# Comparison of films that contain arsenic by electron affinity and band gap

Calculated values of electron affinity and band gap for 7 films that contain arsenic are collected in the table. All calculations used r2SCAN and were run in GPAW.

| crystal | crystal structure | film | electron affinity (eV) | band gap (eV) |
|---|---|---|---|---|
| AlIn2SbAs2(100) | Imm2 | 6.4 Å | 4.6 | 0.533 |
| ZnSnAs2(110) | I-42d | 8.3 Å | 4.4 | 0.695 |
| GaAs(110) | – | 8 Å, As at the surface | 3.9 | 1.353 |
| AlGa2Sb2As(11-20) | P3m1 | 8.5 Å | 4.0 | 1.076 |
| AlIn2As3(010) | Imm2 | 18.9 Å | 4.0 | 1.144 |
| CaAgAs(11-20) | P6_3/mmc | 8.8 Å | 3.5 | 0.488 |
| TiRhAs(110) | – | 8 Å, As at the surface | 4.0 | 0.148 |

AlIn2SbAs2(100) has the largest electron affinity in the table, at 4.6 eV, and CaAgAs(11-20) the smallest, at 3.5 eV. Across the table, the band gap varies without evident dependence on the electron affinity.